Using SevenNet-0 as implemented in SevenNet 0.13.0, the mean nearest-neighbour distance and density of 13 crystals of space group P6_3mc were calculated. The results are shown below. The mean atomic mass follows from the formula, so it is not a calculated result.

<table>
<tr><th>crystal</th><th>mean atomic mass (u)</th><th>mean nearest-neighbour distance (Å)</th><th>density (g/cm³)</th></tr>
<tr><td>HfGeO4</td><td>52.52</td><td>1.779</td><td>3.4</td></tr>
<tr><td>TiSi2C3</td><td>23.34</td><td>1.917</td><td>3.4</td></tr>
<tr><td>TiSiC2</td><td>24.99</td><td>1.923</td><td>3.6</td></tr>
<tr><td>HfSi2C3</td><td>45.12</td><td>1.924</td><td>6.2</td></tr>
<tr><td>ZrSi2C3</td><td>30.57</td><td>1.933</td><td>4.1</td></tr>
<tr><td>AgSnN</td><td>80.20</td><td>2.384</td><td>7.8</td></tr>
<tr><td>SiGe3</td><td>61.49</td><td>2.437</td><td>4.5</td></tr>
<tr><td>CaIn2AsP</td><td>75.12</td><td>2.753</td><td>4.7</td></tr>
<tr><td>CaIn2SbP</td><td>84.49</td><td>2.827</td><td>4.8</td></tr>
<tr><td>CaIn2BiP</td><td>101.93</td><td>2.848</td><td>5.6</td></tr>
<tr><td>LuAuSn</td><td>163.55</td><td>2.857</td><td>11.6</td></tr>
<tr><td>YAgSn</td><td>105.16</td><td>2.911</td><td>7.2</td></tr>
<tr><td>RbCdBr3</td><td>87.52</td><td>3.023</td><td>4.1</td></tr>
</table>

As a rule, though with some exceptions, the crystals with the higher mean atomic masses also have the higher densities. RbCdBr3 goes against this trend. Its mean atomic mass is higher than that of HfSi2C3, 87.52 u against 45.12 u. Yet its density is lower, 4.1 g/cm³ against 6.2 g/cm³. The lower density of RbCdBr3 compared with HfSi2C3 comes from its volume per atom, 35.5 Å³ against 12.1 Å³. This outweighs the heavier atoms of RbCdBr3, since density is simply mean atomic mass over volume per atom. The tendency is broken again by CaIn2BiP and AgSnN. With 101.93 u, the mean atomic mass of CaIn2BiP is higher than the 80.20 u of AgSnN, whereas its density is lower, at 5.6 g/cm³ compared with 7.8 g/cm³. Each atom of CaIn2BiP takes up more room than one of AgSnN (30.4 Å³ against 17.0 Å³). Because density is mean atomic mass over volume per atom, this explains why CaIn2BiP is less dense despite its heavier atoms. Moving one element down its group gives the series CaIn2AsP 4.7 g/cm³, CaIn2SbP 4.8 g/cm³, CaIn2BiP 5.6 g/cm³, and along it the density grows with each step. Among the 3 crystals that contain tin, the density averages 8.9 g/cm³, while the others average 4.4 g/cm³.